### Calculated band gap and volume per atom for crystals of space group I-4m2

Using VASP and revTPSS, the band gap and volume per atom were calculated for 14 crystals of space group I-4m2. The results are tabulated below. The mean atomic mass is not a calculated result but follows directly from the chemical formula.

```
crystal	mean atomic mass (u)	band gap (eV)	volume per atom (Å³)
AlIn4Sb5	109.51	0.1	33.885
GaIn2As3	87.35	0.0	26.649
AlIn2As3	80.23	0.5	26.528
GaIn2As2P	80.03	0.2	25.737
Ge4Sn	81.85	0.0	25.465
Ge5Sn	80.31	0.0	25.087
AlIn2P3	58.26	1.4	23.934
SiGe5	65.21	0.4	22.622
SrCuAgGe2	80.86	0.0	19.172
AlIn2PN2	52.60	0.0	16.332
NbAl2Ni	51.39	0.0	14.484
AlIn2N3	49.77	0.3	13.857
HfCoNiSi2	70.46	0.0	13.036
AlB2PN2	17.93	1.0	9.394
```

The volumes per atom range from 9.394 Å³ for AlB2PN2 to 33.885 Å³ for AlIn4Sb5. Crystals with a larger volume per atom tend to have a higher mean atomic mass as well, although the trend is not without exceptions. The trend does not hold for GaIn2As2P and SrCuAgGe2. Although the volume per atom of GaIn2As2P is larger (25.737 Å³ compared with 19.172 Å³), its mean atomic mass of 80.03 u is lower than the 80.86 u of SrCuAgGe2. Averaged over the 3 crystals that contain nitrogen, the volume per atom is 13.194 Å³. The remaining crystals average 23.327 Å³.